I computed the surface energy and mean nearest-neighbour distance of 8 films with (100) faces at the PBEsol level with GPAW, and the table below summarizes the values.

| crystal | crystal structure | film | surface energy (J/m²) | mean nearest-neighbour distance (Å) |
|---|---|---|---|---|
| Cs5Br4Cl(100) | I4/m | 16.9 Å | 0.1 | 3.47 |
| Te2Se(100) | C2 | 18.0 Å | 0.2 | 2.66 |
| Cd5SeS4(100) | Imm2 | 4.2 Å | 0.3 | 2.45 |
| Sn2TeSe(100) | C2/m | 14.2 Å | 0.4 | 2.90 |
| CaN2(100) | I4/mmm | 8.9 Å | 0.7 | 1.61 |
| ZnGeN2(100) | Pna2_1 | 5.4 Å | 1.6 | 1.82 |
| GeO2(100) | Pbcn | 6.5 Å | 1.6 | 1.84 |
| FeB2(100) | Pnma | 4.8 Å | 3.1 | 1.78 |

Cs5Br4Cl(100) has the largest mean nearest-neighbour distance in the table, at 3.47 Å, while the smallest mean nearest-neighbour distance, 1.61 Å, belongs to CaN2(100). There is a general tendency for the surface energy to be lower when the mean nearest-neighbour distance is larger. This does not hold for ZnGeN2(100) and CaN2(100). Although the mean nearest-neighbour distance of ZnGeN2(100) is larger (1.82 Å compared with 1.61 Å), its surface energy of 1.6 J/m² is higher than the 0.7 J/m² of CaN2(100).